Below are 7 crystals of space group P312 that contain tungsten with their lattice parameter c and mean nearest-neighbour distance. Each value was calculated in UPET with PET-OMat-S.

| crystal | c (Å) | mean nearest-neighbour distance (Å) |
|---|---|---|
| Al7Pt3WMo | 8.60 | 2.70 |
| NbAl10W | 9.01 | 2.77 |
| Al10WMo | 8.91 | 2.76 |
| TiAl10W | 8.98 | 2.77 |
| Al10NiW | 8.90 | 2.74 |
| TaAl10W | 9.00 | 2.77 |
| BaWMoO6 | 5.76 | 2.06 |

Sorting by mean nearest-neighbour distance roughly sorts by lattice parameter c too. Crystals with a larger mean nearest-neighbour distance mostly have a larger lattice parameter c.